Computed density, mean nearest-neighbour distance and formation energy of crystals that contain tin

Using CP2K 2026.2 with PBE+D3(BJ), we calculated the density, mean nearest-neighbour distance and formation energy of 10 crystals that contain tin, and the results are collected in the table. Only the formula is needed for the mean atomic mass, so it is not a result of the calculations.

```
crystal      structure  mean atomic mass (u)  density (g/cm³)  mean nearest-neighbour distance (Å)  formation energy (eV/atom)
InSn3           I4/mmm                   118             7.17                               3.3256                       0.004
Sr2SnPbO6         C2/m                    60             6.85                               2.1818                      -2.022
SnO2            rutile                    50             6.62                               2.0871                      -1.552
Sn3N4           P6_3/m                    59             5.77                               2.0453                       0.378
GeSn14C          F-43m                   109             5.64                               2.6333                       0.228
GeSn       zinc blende                    96             5.39                               2.6745                       0.046
Ge3Sn             P3m1                    84             5.31                               2.5401                       0.064
SnC           P6_3/mmc                    65             4.83                               2.0684                       1.444
CsRbSn2I6       P4/mmm                   122             4.18                               3.3664                      -1.213
Si2GeSnO8           P1                    31             3.17                               1.7035                      -2.006
```

Between mean nearest-neighbour distance and density, the table shows no evident link. Similar mean nearest-neighbour distance need not mean similar density: SnO2 (2.0871 Å, 6.62 g/cm³) and SnC (2.0684 Å, 4.83 g/cm³) show this.